**Point defects in crystals that contain oxygen: maximum atomic spin moment and gap between filled and empty levels**

So what we're looking at is maximum atomic spin moment and gap between filled and empty levels for 11 point defects in crystals that contain oxygen, all calculated with DSH in the unnamed plane-wave code. Just so it's clear, the relaxation of the structures was done earlier, with r2SCAN.

| crystal | crystal structure | defect | max. spin moment of an atom (μB) | gap between filled and empty levels (eV) |
|---|---|---|---|---|
| MgO2 | Pa-3 | Br-doped, cell of 48 atoms | 0.7 | 5.99 |
| SrTa2O6 | P4/mmm | Ta vacancy, cell of 35 atoms | 0.3 | 4.07 |
| CdSnO3 | R-3 | N-doped, cell of 40 atoms | 0.8 | 3.20 |
| MgAl2O4 | spinel | Ge-doped, cell of 56 atoms | 0.3 | 2.82 |
| Ag2SO3 | P2_1/c | Ga-doped, cell of 48 atoms | 0.3 | 1.70 |
| ZnO | R3m | Zn vacancy (site 1 of 4), cell of 31 atoms | 0.6 | 1.65 |
| SrSc2O4 | Cmcm | K-doped, cell of 42 atoms | 0.5 | 1.62 |
| TiZnO3 | R3c | Bi-doped, cell of 40 atoms | 0.2 | 1.45 |
| InGaZnO4 | R3m | Na-doped, cell of 49 atoms | 0.6 | 1.15 |
| ScTaO4 | P2/c | 12.5% Hf | 0.4 | 1.08 |
| WO3 | P4/nmm | 25% Hf | 1.2 | 0.89 |

For gap between filled and empty levels, the two ends are Br-doped MgO2 at 5.99 eV and WO3 with 25% Hf at 0.89 eV. For gap between filled and empty levels and maximum atomic spin moment, there's no clear pattern across the table.